Table of lattice parameter b and Debye temperature for crystals of space group Pm

Listed below are 6 crystals of space group Pm together with their lattice parameter b and Debye temperature, as obtained from calculations with PET-MAD-S 1.6+D3(BJ) in UPET. The mean atomic mass is obtained from the formula of each compound and is therefore not an outcome of the calculations.

| crystal | b (Å) | mean atomic mass (u) | elastic Debye temperature (K) |
|---|---|---|---|
| La2BrCl5 | 4.396 | 67 | 231.7 |
| In4TeS3 | 4.075 | 85 | 206.1 |
| Ga2In2SbAsP2 | 4.131 | 78 | 285.4 |
| Ba7SrZn4S12 | 4.194 | 71 | 281.7 |
| Bi2Sb2Te3Se3 | 4.215 | 128 | 164.7 |
| Ga4AsP3 | 3.859 | 56 | 393.4 |

The highest Debye temperature in the table belongs to Ga4AsP3 (393.4 K), whereas the lowest Debye temperature is found for Bi2Sb2Te3Se3 (164.7 K). In general, the mean atomic mass is lower where the Debye temperature is higher. A counterexample is provided by Ga2In2SbAsP2 and La2BrCl5. The former has the higher Debye temperature, 285.4 K as opposed to 231.7 K, but the higher mean atomic mass, 78 u as opposed to 67 u. It should be kept in mind that not every crystal considered here is known to be synthesisable. Some exist only as calculated structures.